### Table of band gap and formation energy for crystals that contain strontium

This table contains calculated band gap and formation energy for 12 crystals that contain strontium. Method: PBEsol. Code: VASP 6.6.1.

```
crystal        structure  band gap (eV)  formation energy (eV/atom)
SrZrSnPbO6           I-4            3.3                     -2.4720
Sr4Ca4Ge3Sn           Pm            0.4                     -0.6512
Sr4AlGa3Si4H4       P3m1            0.2                     -0.4678
Ba2SrTi3O9            Cm            2.1                     -3.2386
SrHF              P4/nmm            2.7                     -2.2559
Sr2Ag2TeC          P-6m2            0.0                      0.0307
SrCaCd2O4         P4/mmm            0.0                     -1.7773
SrAg2BiP            I4mm            0.0                     -0.3597
Sr2TaInO6         P2_1/c            4.1                     -2.7967
Sr2NiMoSe6         Fm-3m            0.0                     -0.7091
Sr2Ag2SiGe          Pmm2            0.0                     -0.3999
SrGa2S4             Cccm            2.5                     -1.1937
```

A higher formation energy mostly goes with a smaller band gap in these crystals. A deviation: Sr4Ca4Ge3Sn has formation energy -0.6512 eV/atom and band gap 0.4 eV, while SrCaCd2O4 has formation energy -1.7773 eV/atom and band gap 0.0 eV. Although the formation energy of Sr4Ca4Ge3Sn is higher, its band gap is larger. The 3 crystals that contain silver have a mean band gap of 0.0 eV, the remaining ones 1.7 eV.